Listed below are 8 crystals of space group R3m with their mean nearest-neighbour distance, formation energy and density, as calculated with PBEsol in the unnamed plane-wave code. Mean atomic masses were taken from the composition given by each formula and were not part of the calculated results.

```
crystal      mean nearest-neighbour distance (Å)  mean atomic mass (u)  formation energy (eV/atom)  density (g/cm³)
Al2GaB2P5                                  2.126                 30.02                       -0.23              3.0
MnNiSeS                                    2.352                 56.17                       -0.32              6.4
Al2In2SbAs5                                2.562                 78.00                       -0.11              4.8
Ga2In2As3P                                 2.487                 78.10                       -0.24              5.2
Si7Pb3                                     2.471                 81.82                        0.37              5.4
InAgSeS                                    2.707                 83.43                       -0.35              6.8
Si6GePb3                                   2.469                 86.27                        0.35              5.6
CdHgTeSe                                   2.683                129.89                       -0.30              6.9
```

The table showed a tendency for crystals of higher density to have a higher mean atomic mass. Compared with Ga2In2As3P, MnNiSeS had a higher density, 6.4 g/cm³ against 5.2 g/cm³, but a lower mean atomic mass, 56.17 u against 78.10 u, contrary to the tendency. Ga2In2As3P was the less dense of the two even though its atoms were heavier than those of MnNiSeS. The reason was that they took up more room, with a volume per atom of 24.7 Å³ against 14.7 Å³. For the 3 crystals that contain selenium, the mean density came to 6.7 g/cm³. The remaining crystals averaged 4.8 g/cm³. InAgSeS and CdHgTeSe had nearly the same density, 6.8 g/cm³ and 6.9 g/cm³, but clearly different values of mean atomic mass, 83.43 u and 129.89 u. The density ranged from 3.0 g/cm³ for Al2GaB2P5 to 6.9 g/cm³ for CdHgTeSe.